Computed formation energy, density and c-axis product of resistivity and mean free path for crystals of space group P-3m1

Runs in the unnamed plane-wave code with PBEsol gave the formation energy, density and c-axis product of resistivity and mean free path of the 19 crystals of space group P-3m1 listed in the table.

```
crystal   formation energy (eV/atom)  density (g/cm³)  c-axis product of resistivity and mean free path (×10⁻¹⁶ Ω m²)
SrAl2Si2                       -0.31             2.97                                                            99.5
TiAgS2                         -0.93             5.47                                                            42.8
CaSi2Ge2                       -0.15             3.87                                                            30.5
Zr2HfC3                        -0.96             8.75                                                            29.7
ZrHf2C3                        -0.98            10.82                                                            28.3
Zr3C2N                         -1.31             6.93                                                            22.8
CaAl2Ga2                       -0.18             3.54                                                            21.7
Nb3C2                          -0.58             7.87                                                            20.9
Ga3Ni2                         -0.46             8.03                                                            17.5
TiAg                            0.03             7.74                                                            15.7
TiMoC2                         -0.23             6.67                                                            13.2
ZrNb2C3                        -0.75             7.51                                                            11.5
HfWC2                          -0.14            13.78                                                            11.4
HfTa2C3                        -0.82            14.09                                                            10.9
ZrTa2C3                        -0.80            11.81                                                             9.8
TiTa2C3                        -0.80            11.62                                                             8.5
VWC2                           -0.14            10.99                                                             7.6
HfV2N3                         -1.33             9.45                                                             7.3
RhRu                           -0.01            12.61                                                             6.5
```

At the top of the range for c-axis product of resistivity and mean free path stood SrAl2Si2 with 99.5 ×10⁻¹⁶ Ω m², and at the bottom stood RhRu with 6.5 ×10⁻¹⁶ Ω m². A larger c-axis product of resistivity and mean free path tended to go with a lower density in this table. Zr2HfC3 and TiMoC2 were one exception. Although Zr2HfC3 had the larger c-axis product of resistivity and mean free path (29.7 ×10⁻¹⁶ Ω m², against 13.2 ×10⁻¹⁶ Ω m² for TiMoC2), its density of 8.75 g/cm³ was higher than the 6.67 g/cm³ of TiMoC2. The comparison of ZrHf2C3 with ZrNb2C3 likewise gave an exception. With 28.3 ×10⁻¹⁶ Ω m², ZrHf2C3 had the larger c-axis product of resistivity and mean free path (11.5 ×10⁻¹⁶ Ω m² for ZrNb2C3), but its density (10.82 g/cm³) was higher than that of ZrNb2C3 (7.51 g/cm³). Although the c-axis product of resistivity and mean free path was almost equal for ZrNb2C3 and HfWC2 (11.5 ×10⁻¹⁶ Ω m², 11.4 ×10⁻¹⁶ Ω m²), the density was 7.51 g/cm³ for ZrNb2C3 and 13.78 g/cm³ for HfWC2. The series TiTa2C3 8.5 ×10⁻¹⁶ Ω m², ZrTa2C3 9.8 ×10⁻¹⁶ Ω m², HfTa2C3 10.9 ×10⁻¹⁶ Ω m² showed the c-axis product of resistivity and mean free path rising at each step down the group.